The table lists the work function and surface energy of 8 films that contain molybdenum, all calculated with r2SCAN in the unnamed plane-wave code.

```
crystal        crystal structure    film  work function (eV)  surface energy (J/m²)
TaW3Mo(010)                 Fmm2   9.0 Å                4.77                  3.250
MoSiC2(11-20)             P6_3mc   6.1 Å                4.77                  1.931
NbWMo2(010)                 Cmm2   6.8 Å                4.75                  3.092
W4Mo3(110)                I4/mmm  11.1 Å                4.69                  3.358
TaNb4Mo5(110)             P4/mmm   6.8 Å                4.63                  2.882
WMoSi4(100)                 Cmmm   9.0 Å                4.25                  2.357
W2MoSi6(001)                C2/m   8.9 Å                4.03                  2.923
NbMoN2(11-20)               P3m1   5.8 Å                3.82                  2.651
```

The surface energies did not follow the work functions in any clear way. The calculated surface energy was highest for W4Mo3(110) (3.358 J/m²) and lowest for MoSiC2(11-20) (1.931 J/m²). For MoSiC2(11-20) the work function was 4.77 eV and the surface energy 1.931 J/m². For NbWMo2(010) the work function was almost the same, 4.75 eV, while the surface energy was clearly different, 3.092 J/m².